# Results for crystals of space group Pm-3m: shear modulus and elastic constant C11

Entries: 20 crystals of space group Pm-3m. Columns: shear modulus and elastic constant C11, as calculated with PET-OMat-S in UPET 0.3.1.

<table>
<tr><th>crystal</th><th>shear modulus (GPa)</th><th>C11 (GPa)</th></tr>
<tr><td>Se</td><td>4.16</td><td>63.23</td></tr>
<tr><td>GaBi3Br3</td><td>6.35</td><td>69.03</td></tr>
<tr><td>ZnCd3N</td><td>10.10</td><td>72.04</td></tr>
<tr><td>ZnIn3Se3S</td><td>21.70</td><td>78.93</td></tr>
<tr><td>Mg3SbH3</td><td>25.45</td><td>83.35</td></tr>
<tr><td>LuSc3N</td><td>24.19</td><td>89.69</td></tr>
<tr><td>Mg3ZnN</td><td>49.55</td><td>127.18</td></tr>
<tr><td>CdSn3O4</td><td>31.25</td><td>140.10</td></tr>
<tr><td>Fe8Co3Ni</td><td>18.31</td><td>162.36</td></tr>
<tr><td>Mg3H3N</td><td>66.32</td><td>162.54</td></tr>
<tr><td>Mn3PdN</td><td>40.49</td><td>211.13</td></tr>
<tr><td>AlFe3H</td><td>76.20</td><td>219.53</td></tr>
<tr><td>Cr3GaN</td><td>81.91</td><td>353.38</td></tr>
<tr><td>ScAl3N4</td><td>174.82</td><td>386.82</td></tr>
<tr><td>Zr4C3N</td><td>162.12</td><td>459.29</td></tr>
<tr><td>Mn4C</td><td>118.24</td><td>478.25</td></tr>
<tr><td>ScTi3N4</td><td>164.40</td><td>491.80</td></tr>
<tr><td>Ti4C3N</td><td>177.47</td><td>508.80</td></tr>
<tr><td>Hf4C3N</td><td>183.79</td><td>523.25</td></tr>
<tr><td>Nb4C3N</td><td>149.41</td><td>591.47</td></tr>
</table>

The elastic constant C11 and the shear modulus tend to rise together, with some exceptions. The comparison between Fe8Co3Ni and Mg3SbH3 breaks the pattern. The elastic constant C11 is 162.36 GPa for Fe8Co3Ni and 83.35 GPa for Mg3SbH3, but the shear modulus of Fe8Co3Ni, 18.31 GPa, is lower than the 25.45 GPa found for Mg3SbH3. Replacing one element by the next one down its group moves the elastic constant C11 up at some steps and down at others: Ti4C3N 508.80 GPa, Zr4C3N 459.29 GPa, Hf4C3N 523.25 GPa.